**Crystals with the cubic perovskite structure: shear modulus, lattice parameter a and elastic constant C44**

This section collects shear modulus, lattice parameter a and elastic constant C44 for 16 crystals with the cubic perovskite structure. All values are my own SevenNet-l3i5 results from SevenNet 0.13.0.

| crystal | shear modulus (GPa) | a (Å) | C44 (GPa) |
|---|---|---|---|
| MgAgF3 | 36.27 | 3.987 | 32.10 |
| InCoO3 | 59.01 | 3.710 | 61.41 |
| NaMgF3 | 41.29 | 3.953 | 35.73 |
| GaCoO3 | 32.46 | 3.691 | 41.21 |
| CaTaO3 | 52.47 | 4.024 | 21.66 |
| LaAlO3 | 113.33 | 3.811 | 140.37 |
| BaPbO3 | 60.23 | 4.357 | 53.60 |
| ScInO3 | 30.59 | 4.068 | 18.17 |
| AlCoO3 | 47.82 | 3.624 | 42.17 |
| RbPbI3 | 6.42 | 6.358 | 2.76 |
| TiBiO3 | 52.92 | 3.949 | 44.55 |
| KPbF3 | 16.23 | 4.842 | 8.62 |
| ZrGeO3 | 54.21 | 4.143 | 31.95 |
| LiMgF3 | 38.58 | 3.909 | 30.63 |
| KPbBr3 | 7.03 | 5.968 | 3.08 |
| SrRuSe3 | 4.48 | 5.038 | 7.26 |

The lattice parameter a is largest for RbPbI3 and smallest for AlCoO3. Where the elastic constant C44 is higher, the lattice parameter a tends to be smaller. BaPbO3 and LiMgF3 go against this: BaPbO3 has the higher elastic constant C44 of the two (53.60 GPa against 30.63 GPa), yet its lattice parameter a is larger (4.357 Å against 3.909 Å). Replacing one element by the next in its group raises the lattice parameter a at every step (AlCoO3 3.624 Å, GaCoO3 3.691 Å, InCoO3 3.710 Å). Among the 4 entries that contain lead, the lattice parameter a averages 5.381 Å. The remaining crystals average 3.992 Å.